# Band gap, electron affinity and surface energy for a set of films with (010) faces that contain oxygen

Using PBEsol as implemented in Quantum ESPRESSO, the band gap, electron affinity and surface energy of 16 films with (010) faces that contain oxygen were calculated. The results are shown below.

| crystal | crystal structure | film | band gap (eV) | electron affinity (eV) | surface energy (J/m²) |
|---|---|---|---|---|---|
| TaNO(010) | P2_1/c | 5.0 Å | 0.67 | 2.585 | 3.3 |
| Li3Al2GaO6(010) | C2/m | 4.3 Å | 2.43 | 3.028 | 2.2 |
| TaAlO4(010) | C2/c | 10.0 Å | 3.19 | 3.824 | 1.8 |
| ZrO2(010) | Pnma | 6.8 Å | 3.51 | 2.259 | 1.5 |
| GeSnO4(010) | P2_1/c | 7.4 Å | 1.08 | 6.377 | 1.5 |
| LiBeBO3(010) | P-1 | 7.9 Å | 4.55 | 1.552 | 1.3 |
| LiGaO2(010) | Pna2_1 | 9.6 Å | 2.85 | 3.682 | 1.3 |
| HfSnO4(010) | P2_1/c | 4.8 Å | 2.36 | 5.413 | 1.3 |
| ZrHfO4(010) | P2_1/m | 7.1 Å | 3.52 | 2.330 | 1.1 |
| MgZn3O4(010) | Cm | 8.1 Å | 1.72 | 4.200 | 1.1 |
| La2MgTiO6(010) | P2_1/c | 5.6 Å | 3.32 | 1.924 | 1.1 |
| In2CuAuO4(010) | C2/m | 8.3 Å | 0.17 | 4.443 | 1.0 |
| SrSO3(010) | P2_1/m | 10.5 Å | 3.86 | 2.000 | 0.6 |
| Bi4PClO4(010) | C2/m | 3.8 Å | 0.97 | 3.393 | 0.5 |
| KIO3(010) | P2_1/m | 6.4 Å | 4.02 | 2.619 | 0.2 |
| Na2LiN3O6(010) | Imm2 | 15.4 Å | 2.14 | 2.887 | 0.2 |

- The electron affinity and the band gap tend to move in opposite directions: a larger electron affinity usually comes with a smaller band gap.
- Not every pair follows the pattern. For TaAlO4(010) and TaNO(010), the electron affinities are 3.824 eV and 2.585 eV, so TaAlO4(010) has the larger electron affinity, yet the band gaps are 3.19 eV and 0.67 eV, and the band gap of TaAlO4(010) is the larger one.
- A further case of this kind is HfSnO4(010) compared with Bi4PClO4(010). Although HfSnO4(010) has the larger electron affinity of the two, at 5.413 eV against 3.393 eV, its band gap is larger, at 2.36 eV against 0.97 eV.